This table covers substitution energy, distance to the site's neighbours and change in volume per atom for 14 iodine-doped crystals that contain tellurium. The numbers come from calculations. They were run in VASP with rev-vdW-DF2.

| crystal | crystal structure | defect | substitution energy (eV) | mean distance to neighbours (Å) | change in volume (%) |
|---|---|---|---|---|---|
| WMoTe4 | P-6m2 | I-doped, +1% biaxial strain in the (0001) plane, cell of 24 atoms | 0.56 | 2.766 | 1.17 |
| Hf4TeSe7 | P3m1 | I-doped, cell of 36 atoms | 0.27 | 2.981 | 1.03 |
| W3MoTe2Se6 | Pmm2 | I-doped, cell of 24 atoms | 0.74 | 2.761 | -0.48 |
| Sc4GeTe7 | P-3m1 | I-doped, cell of 36 atoms | 0.49 | 3.162 | 0.41 |
| Ge2Sb4Te7Se | Pm | I-doped, cell of 28 atoms | 0.02 | 3.186 | 1.20 |
| PtMoTeSe3 | P3m1 | I-doped, cell of 24 atoms | 0.35 | 2.762 | -0.41 |
| Ti2TeSe3 | P3m1 | I-doped, cell of 24 atoms | -0.05 | 2.819 | 2.27 |
| NbWTeS3 | P3m1 | I-doped, +0.8% biaxial strain in the (0001) plane, cell of 24 atoms | 0.12 | 2.747 | -0.41 |
| TiWTe2Se2 | P-6m2 | I-doped, cell of 24 atoms | -0.07 | 2.750 | -0.12 |
| WMoTe2Se2 | P-6m2 | I-doped, cell of 24 atoms | 1.53 | 2.800 | 1.72 |
| WTe2 | P6_3/mmc | I-doped, cell of 24 atoms | 0.83 | 2.781 | -0.19 |
| MoTe2 | P6_3/mmc | I-doped, cell of 24 atoms | 0.59 | 2.773 | -0.15 |
| Mo4Te7Se | P3m1 | I-doped, cell of 36 atoms | 0.63 | 2.789 | -0.08 |
| GeBi2Sb2Te7 | P-3m1 | I-doped, cell of 36 atoms | -0.10 | 3.262 | 1.21 |

I-doped Ti2TeSe3 has the largest change in volume per atom in the table, at 2.27 %. I-doped W3MoTe2Se6 has the smallest, at -0.48 %. The change in volume per atom tends to follow the distance to the site's neighbours. Crystals whose distance to the site's neighbours is larger mostly have a change in volume per atom that is larger.

An exception is I-doped Sc4GeTe7 compared with I-doped WMoTe2Se2. Its distance to the site's neighbours is larger: 3.162 Å versus 2.800 Å. Its change in volume per atom is smaller: 0.41 % versus 1.72 %. I-doped WMoTe2Se2 and I-doped WTe2 are close in distance to the site's neighbours, with 2.800 Å and 2.781 Å. They differ clearly in change in volume per atom. The values are 1.72 % and -0.19 %.

Each defect is neutral. The energies assume that atoms go to or come from the pure elements.